Using r2SCAN+D3(BJ) in the unnamed plane-wave code, the volume per atom, maximum zone-centre phonon frequency without LO shift, static permittivity and minimum optical phonon frequency were calculated for 10 crystals that contain oxygen, and these values make up the table below.

| crystal | volume per atom (Å³) | max. phonon at Γ, no LO shift (cm⁻¹) | static relative permittivity | min. optical phonon at Γ (cm⁻¹) |
|---|---|---|---|---|
| Ca2SiO4 (I4/mmm) | 10.45 | 760.1 | 14 | 206.72 |
| GeO2 (rutile) | 9.24 | 864.2 | 13 | 164.30 |
| CaMgC2O6 (R-3) | 10.53 | 1458.8 | 7 | 151.83 |
| Sr2SiO4 (I4/mmm) | 11.86 | 631.9 | 16 | 151.70 |
| TiO2 (I4_1/amd) | 11.31 | 636.5 | 45 | 143.36 |
| HfSiO4 (I4_1/amd) | 10.71 | 1034.9 | 11 | 139.71 |
| ZrO2 (P4_2/nmc) | 11.19 | 656.2 | 49 | 114.15 |
| La2O3 (P-3m1) | 16.26 | 445.4 | 25 | 104.10 |
| InGaZnO4 (R3m) | 11.55 | 656.4 | 10 | 89.94 |
| CaCdC2O6 (R-3) | 11.75 | 1428.3 | 9 | 89.70 |

There is a tendency in the table for a higher minimum optical phonon frequency to go together with a smaller volume per atom, even if not every crystal fits it. An example that breaks the trend is Sr2SiO4, whose minimum optical phonon frequency of 151.70 cm⁻¹ is higher than the 114.15 cm⁻¹ of ZrO2, but whose volume per atom of 11.86 Å³ is larger than the 11.19 Å³ of ZrO2. This is not the only exception, as the values for La2O3 and CaCdC2O6 show too: at 104.10 cm⁻¹, the minimum optical phonon frequency of La2O3 is higher than the 89.70 cm⁻¹ of CaCdC2O6, but the volume per atom of La2O3, 16.26 Å³, is larger than the 11.75 Å³ of CaCdC2O6. Of all the crystals in the table, La2O3 has the largest volume per atom at 16.26 Å³, while GeO2 has the smallest volume per atom at 9.24 Å³.